Below are 11 crystals of space group P4/mmm with their elastic constant C12, longitudinal speed of sound and elastic constant C13, each calculated with rigid-ion Morse using LAMMPS.

```
crystal     C12 (GPa)  longitudinal speed of sound (km/s)  C13 (GPa)
BaSrTi2O6         131                                7.18        128
Sr3Zr2SnO9         76                                7.40         77
Ba2SrZr3O9         80                                7.34         79
BaSr2Zr3O9         76                                7.54         76
Mg2ZrTiO6         148                                8.95         80
Ba3ZrSn2O9         91                                6.53         93
Ba3Zr2TiO9         91                                7.12         99
Sr3MgO4            71                                5.53         36
SrMgO2             79                                6.28         43
Ca3MgO4           110                                8.05         54
Ba3Ti2SnO9        115                                6.60        119
```

If you sort the crystals by elastic constant C13, the elastic constant C12 mostly increases along with it, though a few crystals break the pattern. The trend does not hold for Ba2SrZr3O9 and Ca3MgO4. With 79 GPa against 54 GPa, Ba2SrZr3O9 has the higher elastic constant C13, and still its elastic constant C12, at 80 GPa, is lower than that of Ca3MgO4, at 110 GPa. The 4 crystals that contain magnesium have a mean elastic constant C13 of 53 GPa, and the others one of 96 GPa.